# Calculated maximum shift of a host atom, defect formation energy, density of states near the Fermi level and outward shift of the neighbours for point defects in crystals that contain platinum

For 8 point defects in crystals that contain platinum, the table reports the maximum shift of a host atom, defect formation energy, density of states near the Fermi level and outward shift of the neighbours. These are calculated values: the unnamed code was used with LDA throughout.

```json
[
  {"crystal": "Fe3CoNiPt", "crystal structure": "P3m1", "defect": "Co-on-Fe antisite (next to 3 Co, 6 Fe, 3 Ni and 2 Pt), cell of 36 atoms", "max. shift of a host atom (Å)": 0.0, "defect formation energy (eV)": -0.067, "DOS within 0.4 eV of the Fermi level (states/eV per atom)": 0.96, "mean outward shift of neighbours (Å)": 0.0},
  {"crystal": "MnCoNi3Pt3", "crystal structure": "P-4m2", "defect": "Pt-on-Co antisite, cell of 32 atoms", "max. shift of a host atom (Å)": 0.1, "defect formation energy (eV)": 0.176, "DOS within 0.4 eV of the Fermi level (states/eV per atom)": 1.35, "mean outward shift of neighbours (Å)": 0.0},
  {"crystal": "Nb2PtIrMo4", "crystal structure": "Pm", "defect": "Mo-on-Nb antisite (site 2 of 2), cell of 32 atoms", "max. shift of a host atom (Å)": 0.1, "defect formation energy (eV)": 0.443, "DOS within 0.4 eV of the Fermi level (states/eV per atom)": 1.02, "mean outward shift of neighbours (Å)": 0.0},
  {"crystal": "Cu4Pt", "crystal structure": "R-3m", "defect": "Pt vacancy, cell of 34 atoms", "max. shift of a host atom (Å)": 0.1, "defect formation energy (eV)": 1.234, "DOS within 0.4 eV of the Fermi level (states/eV per atom)": 0.35, "mean outward shift of neighbours (Å)": 0.0},
  {"crystal": "Pt2SiGe", "crystal structure": "Pmc2_1", "defect": "Pt vacancy (next to 4 Ge, 4 Pt and 2 Si), cell of 31 atoms", "max. shift of a host atom (Å)": 0.3, "defect formation energy (eV)": 1.389, "DOS within 0.4 eV of the Fermi level (states/eV per atom)": 0.26, "mean outward shift of neighbours (Å)": -0.1},
  {"crystal": "PdPtSiGe", "crystal structure": "Pm", "defect": "Si vacancy (next to 2 Pd and 4 Pt), cell of 31 atoms", "max. shift of a host atom (Å)": 0.2, "defect formation energy (eV)": 1.528, "DOS within 0.4 eV of the Fermi level (states/eV per atom)": 0.26, "mean outward shift of neighbours (Å)": 0.0},
  {"crystal": "BaPtP", "crystal structure": "P2_13", "defect": "Pt vacancy, cell of 23 atoms", "max. shift of a host atom (Å)": 0.1, "defect formation energy (eV)": 2.110, "DOS within 0.4 eV of the Fermi level (states/eV per atom)": 0.40, "mean outward shift of neighbours (Å)": 0.1},
  {"crystal": "HgPt2Se3", "crystal structure": "P-3m1", "defect": "Se vacancy, cell of 35 atoms", "max. shift of a host atom (Å)": 0.2, "defect formation energy (eV)": 2.856, "DOS within 0.4 eV of the Fermi level (states/eV per atom)": 0.23, "mean outward shift of neighbours (Å)": -0.1}
]
```

Crystals with a higher density of states near the Fermi level mostly have a lower defect formation energy, though not in every case. The Pt vacancy in BaPtP and the Pt vacancy in Pt2SiGe go against this tendency. The density of states near the Fermi level of the Pt vacancy in BaPtP (0.40 states/eV per atom) is higher than that of the Pt vacancy in Pt2SiGe (0.26 states/eV per atom), yet its defect formation energy (2.110 eV) is higher than the defect formation energy of the Pt vacancy in Pt2SiGe (1.389 eV). The Se vacancy in HgPt2Se3 has the highest defect formation energy in this set, 2.856 eV, while the Co-on-Fe antisite in Fe3CoNiPt has the lowest, −0.067 eV. For all defects, the charge is zero and the energy is based on exchanging atoms with the pure elements.